## Data set on point defects in crystals that contain oxygen: gap between filled and empty levels, change in volume per atom and distance to the site's neighbours

The table below lists the gap between filled and empty levels, change in volume per atom and distance to the site's neighbours of 10 point defects in crystals that contain oxygen, as calculated with PBEsol in VASP 6.6.1.

| crystal | crystal structure | defect | gap between filled and empty levels (eV) | change in volume (%) | mean distance to neighbours (Å) |
|---|---|---|---|---|---|
| Zn2CdO3 | P6_3mc | Cl-doped, cell of 36 atoms | 0.00 | 3.3 | 2.4499 |
| Sc2ZnSnO6 | R3 | Bi-doped, cell of 40 atoms | 0.19 | 1.6 | 2.2470 |
| Zr2HfTiO8 | C222 | 4.17% N | 0.52 | 0.5 | 2.1121 |
| Sr2TiO4 | I4/mmm | 5% Se | 1.50 | 4.1 | 2.5629 |
| Ag2CO3 | P2_1/m | Ge-doped, cell of 36 atoms | 0.23 | 2.6 | 1.7336 |
| CaFeSi2O6 | C2/c | 4.17% N | 0.13 | 0.1 | 1.6523 |
| VAg3O4 | C2/c | Mg-doped, cell of 32 atoms | 0.00 | -0.8 | 2.0304 |
| SnSiO4 | Cmmm | Cl-doped, +0.8% biaxial strain in the (001) plane, cell of 24 atoms | 0.00 | 8.1 | 2.1595 |
| Al3GaO6 | R3 | 8.33% Si | 0.00 | 1.1 | 1.8281 |
| LiAlO2 | Pna2_1 | Cd-doped, cell of 32 atoms | 0.00 | 5.3 | 2.2938 |

No clear relation between change in volume per atom and gap between filled and empty levels is apparent in this table.